Results for sheets that contain barium: band gap and mean nearest-neighbour distance

Here I collect 8 sheets that contain barium together with their band gap and mean nearest-neighbour distance. All values come from my own r2SCAN calculations in the unnamed plane-wave code.

```
crystal,band gap (eV),mean nearest-neighbour distance (Å)
BaSr3I4F4,5.056,2.828
BaSrI2F2,5.042,2.856
BaIF,4.885,2.974
Ba3SrI4F4,4.809,2.890
BaBiS2F,1.266,2.618
BaCaBi2S4F2,1.153,2.523
BaCa3Bi4S8F4,0.918,2.506
Ba3CaBi4S8F4,0.795,2.541
```

At one end of the range in mean nearest-neighbour distance stands BaIF with 2.974 Å, at the other BaCa3Bi4S8F4 with 2.506 Å. If I compare two crystals from the table, the one with the larger band gap more often than not has the larger mean nearest-neighbour distance. Compare BaSr3I4F4 and BaIF. The band gap is 5.056 eV for BaSr3I4F4 and 4.885 eV for BaIF, the mean nearest-neighbour distance 2.828 Å and 2.974 Å. Here the crystal with the larger band gap has the smaller mean nearest-neighbour distance, contrary to the trend.